## Crystals of space group P3m1, with computed bulk modulus and maximum zone-centre phonon frequency without LO shift

Calculations with MACE-MPA-0 in MACE 0.3.16 were carried out for 9 crystals of space group P3m1, and the resulting bulk modulus and maximum zone-centre phonon frequency without LO shift are tabulated below. These calculations say nothing about whether each crystal can be made. Some of the crystals considered exist only on paper.

| crystal | bulk modulus (GPa) | max. phonon at Γ, no LO shift (cm⁻¹) |
|---|---|---|
| Cd5HgTe6 | 33.18 | 145 |
| EuZn2AsP | 62.25 | 248 |
| MgZnCdSe3 | 63.67 | 256 |
| ZnPbAsP | 29.07 | 291 |
| ZrHfTiS6 | 94.22 | 330 |
| Al3SbAs2 | 67.15 | 347 |
| Zr5NbC3N3 | 259.30 | 558 |
| Ta3Nb3CN2 | 269.84 | 566 |
| MgZrN2 | 150.74 | 608 |

- On the whole, a higher maximum zone-centre phonon frequency without LO shift is accompanied by a higher bulk modulus, though some exceptions occur.
- If ZnPbAsP is compared with EuZn2AsP, the tendency is seen to be reversed. The maximum zone-centre phonon frequency without LO shift of ZnPbAsP (291 cm⁻¹) is higher than that of EuZn2AsP (248 cm⁻¹), whereas its bulk modulus (29.07 GPa) is lower than that of EuZn2AsP (62.25 GPa).
- The table may be divided into the 3 crystals that contain nitrogen and the others. The mean bulk modulus is 226.63 GPa in the first group and 58.26 GPa in the second.
- At one end of the range lies Ta3Nb3CN2, whose bulk modulus of 269.84 GPa is the highest in the table. At the other end lies ZnPbAsP, with 29.07 GPa.